**Results for crystals of space group P-3m1 that contain bromine: band gaps**

The band gaps of 12 crystals of space group P-3m1 that contain bromine were computed at the HSE06@PBE level with GPAW 26.7.0. The table below collects the results. The geometries had been relaxed with a different method, PBEsol, prior to these calculations. The mean atomic mass followed from the formula and was not part of the calculated results.

| crystal | band gap (eV) | mean atomic mass (u) |
|---|---|---|
| Rb3BrCl2 | 5.700 | 67.9 |
| Cs2MgCdBr6 | 4.485 | 88.2 |
| CsKBr2 | 5.511 | 83.0 |
| Cs2NaBr3 | 5.207 | 88.1 |
| KTlBr2 | 3.968 | 100.8 |
| K3BrCl2 | 5.810 | 44.7 |
| Cs3Bi2Br9 | 3.112 | 109.7 |
| Na3BrCl2 | 5.452 | 36.6 |
| Cs3BrCl2 | 5.820 | 91.6 |
| Cs5RbBr6 | 5.531 | 102.5 |
| Rb2LiRhBr6 | 2.921 | 76.0 |
| KAgBr2 | 3.575 | 76.7 |

The band gap showed no clear dependence on mean atomic mass across the table. For Na3BrCl2 5.452 eV, K3BrCl2 5.810 eV, Rb3BrCl2 5.700 eV, Cs3BrCl2 5.820 eV, in which one element moved down its group, the band gap did not follow a single direction.